The surface energy and maximum atomic spin moment given here for 8 films that contain manganese are calculated values (r2SCAN, VASP).

```
crystal,crystal structure,film,surface energy (J/m²),max. spin moment of an atom (μB)
MnSeO3(100),Pnma,6.0 Å,0.53,4.5
MnZn4Se5(11-20),R3m,8.2 Å,0.42,4.4
MnZnS2(11-20),P3m1,7.7 Å,0.51,4.4
V2Mn2O7(010),C2/m,4.3 Å,0.84,4.4
MnPt(101),P4/mmm,8.9 Å,1.51,4.2
MnRhSb(110),half-Heusler,6.4 Å,1.24,4.2
MnAl12(001),Im-3,3.7 Å,1.15,3.3
MnNiF6(11-20),R-3,12.4 Å,1.16,3.1
```

MnSeO3(100) has the largest maximum atomic spin moment of all entries, 4.5 μB, while MnNiF6(11-20) has the smallest maximum atomic spin moment, 3.1 μB. For most pairs of crystals in the table, the one with the larger maximum atomic spin moment has the lower surface energy. MnSeO3(100) and MnZn4Se5(11-20) do not follow this trend. MnSeO3(100) has the larger maximum atomic spin moment (4.5 μB against 4.4 μB), but its surface energy is higher (0.53 J/m² against 0.42 J/m²).